## Band gap, bulk modulus and Debye temperature computed for a set of crystals that contain hafnium

This table records the band gap, bulk modulus and Debye temperature obtained for 6 crystals that contain hafnium. All values were calculated with vdW-DF-C09 in SIESTA.

| crystal | band gap (eV) | bulk modulus (GPa) | elastic Debye temperature (K) |
|---|---|---|---|
| HfCd2 (cubic Laves) | 0.0 | 111.21 | 269.37 |
| HfZn2 (cubic Laves) | 0.0 | 131.10 | 348.90 |
| HfCdMoO6 (P312) | 2.0 | 134.71 | 392.71 |
| YHfNi4 (F-43m) | 0.0 | 174.54 | 380.56 |
| HfPtSi (half-Heusler) | 1.3 | 183.08 | 307.59 |
| HfNF (half-Heusler) | 3.8 | 206.55 | 337.53 |

The calculated bulk modulus was highest for HfNF (206.55 GPa) and lowest for HfCd2 (111.21 GPa). As a tendency, the band gap was larger for crystals with a higher bulk modulus. Against this tendency, the band gap of YHfNi4 (0.0 eV) was smaller than that of HfCdMoO6 (2.0 eV), even though its bulk modulus was higher (174.54 GPa against 134.71 GPa).